Effective hole mass and density in crystals that contain sulfur

This entry lists 9 crystals that contain sulfur together with their effective hole mass and density, which I obtained from r2SCAN calculations in VASP.

| crystal | structure | hole mass (mₑ) | density (g/cm³) |
|---|---|---|---|
| SrGeTeS6 | P-31c | 1.847 | 3.55 |
| Ge2SnS2O4 | P1 | 2.392 | 4.05 |
| Al2Hg3S6 | R3 | 0.703 | 5.21 |
| Ca2Ag3AuSi2S8 | P2 | 0.963 | 4.40 |
| Zn3SeS2 | Cm | 0.442 | 4.56 |
| Ga2Se2S | Imm2 | 1.120 | 4.51 |
| Zn3Cd3Te4SeS | P1 | 0.247 | 5.50 |
| CdHg2S3 | Cmc2_1 | 0.156 | 6.51 |
| Pb2Sb2Te3S2 | Cm | 0.176 | 6.02 |

In this set the effective hole mass is smallest for CdHg2S3 (0.156 mₑ) and largest for Ge2SnS2O4 (2.392 mₑ). Crystals with a higher density mostly have a smaller effective hole mass, though not without exceptions. Ge2SnS2O4 does not fit this: its density is higher than that of SrGeTeS6 (4.05 g/cm³ against 3.55 g/cm³), yet its effective hole mass is larger (2.392 mₑ against 1.847 mₑ).